# Calculated distance to the site's neighbours and change in volume per atom of lithium-doped crystals

For 15 lithium-doped crystals, the following table gives the distance to the site's neighbours and change in volume per atom. All values were calculated with CHGNet 0.3.0, using the chgnet package.

| crystal | crystal structure | defect | mean distance to neighbours (Å) | change in volume (%) |
|---|---|---|---|---|
| Al2CuSiN4 | P-6m2 | Li-doped, cell of 32 atoms | 1.81 | -1.636 |
| AlCuO2 | R-3m | Li-doped, cell of 28 atoms | 1.87 | -0.013 |
| MgO | zinc blende | Li-doped, cell of 32 atoms | 2.07 | 1.244 |
| MgZnF4 | Cmmm | Li-doped, cell of 24 atoms | 2.09 | -0.767 |
| Mg3ZnO4 | Pmm2 | Li-doped, +0.75% biaxial strain in the (010) plane, cell of 32 atoms | 2.12 | -0.244 |
| MgZnO2 | P-6m2 | Li-doped, cell of 32 atoms | 2.14 | -0.441 |
| ZnO | rock salt | Li-doped, cell of 32 atoms | 2.20 | -1.433 |
| Zn5HgTeS5 | P3m1 | Li-doped, cell of 36 atoms | 2.42 | 0.013 |
| MgCdTeS | P3m1 | Li-doped, +1% biaxial strain in the (0001) plane, cell of 36 atoms | 2.70 | -0.435 |
| GaSb | zinc blende | Li-doped, cell of 32 atoms | 2.72 | -1.049 |
| Ga2CdTe4 | I-4 | Li-doped, cell of 35 atoms | 2.74 | -1.267 |
| ZnAgPt2 | P4/mmm | Li-doped, cell of 32 atoms | 2.75 | -0.976 |
| InSb | zinc blende | Li-doped, cell of 32 atoms | 2.79 | -1.970 |
| Cd2SnSe3 | P-3m1 | Li-doped, cell of 24 atoms | 2.95 | -2.364 |
| CuAuSn8 | C222 | Li-doped, cell of 40 atoms | 3.01 | 1.592 |

No crystal in the table exceeds Li-doped CuAuSn8 in distance to the site's neighbours, which reaches 3.01 Å there, and none falls below Li-doped Al2CuSiN4, at 1.81 Å. Ordering the crystals by distance to the site's neighbours does not bring any evident order to their change in volume per atom. A similar distance to the site's neighbours does not mean a similar change in volume per atom. For Li-doped MgO the values are 2.07 Å and 1.244 %, for Li-doped MgZnF4 they are 2.09 Å and -0.767 %.